For this exercise we take 14 crystals that contain phosphorus and tabulate their minimum direct gap, volume per atom and formation energy, values that were calculated with r2SCAN using GPAW 26.7.0. The mean atomic mass in the table is not a result of the calculations but follows directly from the formula.

| crystal | structure | minimum direct gap (eV) | volume per atom (Å³) | formation energy (eV/atom) | mean atomic mass (u) |
|---|---|---|---|---|---|
| BaP | P-6m2 | 0.8 | 34.214 | -1.1447 | 84.15 |
| CsK2P | Heusler | 1.8 | 33.438 | -0.3235 | 60.52 |
| AlIn2Sb2P | I-4m2 | 0.6 | 29.772 | -0.2752 | 88.52 |
| CaPb2P2 | P-3m1 | 0.5 | 28.042 | -0.6344 | 103.29 |
| In5As3P2 | C2 | 0.4 | 27.292 | -0.3940 | 86.08 |
| Al2SbP | P-4m2 | 1.0 | 24.661 | -0.4397 | 51.67 |
| Al2InAs2P | Imm2 | 1.8 | 23.775 | -0.5611 | 58.27 |
| AgPSe2 | C2/m | 0.3 | 23.585 | -0.0523 | 74.20 |
| Sc2BeP2S | P-6m2 | 1.5 | 21.316 | -1.1483 | 32.16 |
| Al5AsP4 | Cm | 2.2 | 21.036 | -0.7283 | 33.37 |
| GaAlP2 | P-4m2 | 2.0 | 20.582 | -0.6299 | 39.66 |
| ZnSiP2 | I-42d | 1.6 | 18.898 | -0.4082 | 38.85 |
| Al3InP3N | Pmm2 | 1.3 | 18.480 | -0.6280 | 37.84 |
| CaBe2P2 | P-3m1 | 1.8 | 16.109 | -0.8604 | 24.01 |

If we order the crystals by volume per atom, the mean atomic mass mostly increases along the list, so a larger volume per atom tends to come with a higher mean atomic mass. One exception is BaP compared with CaPb2P2. Its volume per atom of 34.214 Å³ exceeds the 28.042 Å³ of CaPb2P2, while its mean atomic mass of 84.15 u is lower than the 103.29 u of CaPb2P2. The volume per atom ranges from 16.109 Å³ for CaBe2P2 up to 34.214 Å³ for BaP.